Here are formation energy and minimum optical phonon frequency for 20 crystals of four elements. The calculations used SevenNet-0 and were carried out in SevenNet.

| crystal | formation energy (eV/atom) | min. optical phonon at Γ (cm⁻¹) |
|---|---|---|
| Ba2CaZr3O9 (P-3m1) | −3.21 | −148 |
| SrCaTa2O6 (Amm2) | −2.77 | 66 |
| LaZrNO2 (Pmma) | −2.62 | −227 |
| ZrTi2PbO6 (P4/mmm) | −2.45 | −204 |
| Zr2SnPbO6 (P4/mmm) | −2.35 | −181 |
| AlGaIn2O6 (P-6m2) | −2.03 | 83 |
| Sr2MgPb2O7 (P-42_1m) | −1.81 | −73 |
| HfRuPb2O6 (P4/mmm) | −1.75 | −125 |
| Sc6GaInN8 (C2/m) | −1.46 | 114 |
| YScAlN3 (I4mm) | −1.43 | −240 |
| Sc2Al2GaP5 (Imm2) | −0.71 | 46 |
| MgCd3Te2Se2 (P3m1) | −0.69 | 24 |
| Nb2VRu3Si3 (Amm2) | −0.64 | 83 |
| Ti6GaBSb (P-6) | −0.56 | 103 |
| Be3CdTe2S2 (Cmm2) | −0.54 | 59 |
| ScAlIn2N4 (Cmmm) | −0.54 | −161 |
| MnAl4CoNi4 (P4mm) | −0.54 | 68 |
| Sr2Mn2ZnAs3 (I4mm) | −0.41 | −144 |
| ZrHfRe2W2 (Imm2) | −0.32 | 21 |
| RbInCuN2 (P-4m2) | 0.37 | −111 |

- The minimum optical phonon frequency ranges from −240 cm⁻¹ for YScAlN3 to 114 cm⁻¹ for Sc6GaInN8.
- In this table, formation energy and minimum optical phonon frequency show no clear relation.
- For the 4 crystals that contain gallium, the minimum optical phonon frequency averages 86 cm⁻¹. For all others it averages −81 cm⁻¹.

In the phonon table, imaginary frequencies are listed with a minus sign. Any entry of this kind means the structure is not stable in this form.